# Calculated elastic constant C44 and bulk modulus of crystals of three elements

For 16 crystals of three elements, the elastic constant C44 and bulk modulus were calculated with PET-OMat-S, using UPET. The results are given in the following table.

```
crystal           structure  C44 (GPa)  bulk modulus (GPa)
Ta6AlPt                Pm-3       52.4              184.20
TiCu4W                F-43m       59.1              160.64
CaTlF3     cubic perovskite       17.1               50.16
LiFeN                P6_3mc       20.2               74.65
Si2PbC3              P6_3mc       86.2              150.96
In3Sb2P                P3m1       17.3               41.27
Mn2Cr2C              P4/mmm       99.0              185.95
ZrNbO4                P-4m2       31.0              163.05
Sr3AlN3              P6_3/m       36.6               56.74
MnFeCo2              P4/mmm      115.4              159.29
Y3TiO6                P-62m       23.1              105.82
HfAlCu         half-Heusler       54.5              112.24
Ga2InAs3              I-4m2       40.0               55.14
Co3PbN                Pm-3m       67.8              145.36
Ca2PCl                 R-3m       15.3               34.02
Fe2Co3Au3              P4mm       65.6              150.85
```

A tendency was apparent for the elastic constant C44 to be higher in crystals whose bulk modulus was higher. A comparison of ZrNbO4 and Co3PbN gave a contrary result: ZrNbO4 had a higher bulk modulus (163.05 GPa, against 145.36 GPa for Co3PbN), but its elastic constant C44 was lower (31.0 GPa, against 67.8 GPa). Another exception involved Ta6AlPt and Si2PbC3. Although Ta6AlPt had the higher bulk modulus, at 184.20 GPa against 150.96 GPa for Si2PbC3, its elastic constant C44 of 52.4 GPa was lower than the 86.2 GPa found for Si2PbC3.